Calculated formation energy and mean nearest-neighbour distance for crystals that contain silicon

For 9 crystals that contain silicon, the formation energy and mean nearest-neighbour distance were calculated with r2SCAN+D3(BJ)-ATM using the unnamed code, and the results are collected in the table below.

```
crystal,formation energy (eV/atom),mean nearest-neighbour distance (Å)
ZrTi2NbSi6Ge2 (C222),-0.5103,2.58
Ti2Ta2NbSi5 (R3m),-0.2725,2.54
SiGeO4 (P-42_1m),-2.3740,1.79
Ti3MoSi2C6 (C2),-0.0660,1.94
MgZnSi2O6 (I222),-2.7357,1.68
Zn3CdSiSnO8 (R3m),-1.8162,1.89
TaSiC2 (P3m1),-0.1091,1.96
WSiGe (P3_212),-0.0180,2.60
CdCu3SiSnO8 (R3m),-1.4022,1.86
```

On balance, a larger mean nearest-neighbour distance goes with a higher formation energy in this set. One departure from the trend involves ZrTi2NbSi6Ge2 and Ti3MoSi2C6. The mean nearest-neighbour distance is 2.58 Å for ZrTi2NbSi6Ge2 and 1.94 Å for Ti3MoSi2C6, whereas the formation energy is -0.5103 eV/atom and -0.0660 eV/atom respectively, so the formation energy of ZrTi2NbSi6Ge2 is lower despite its larger mean nearest-neighbour distance.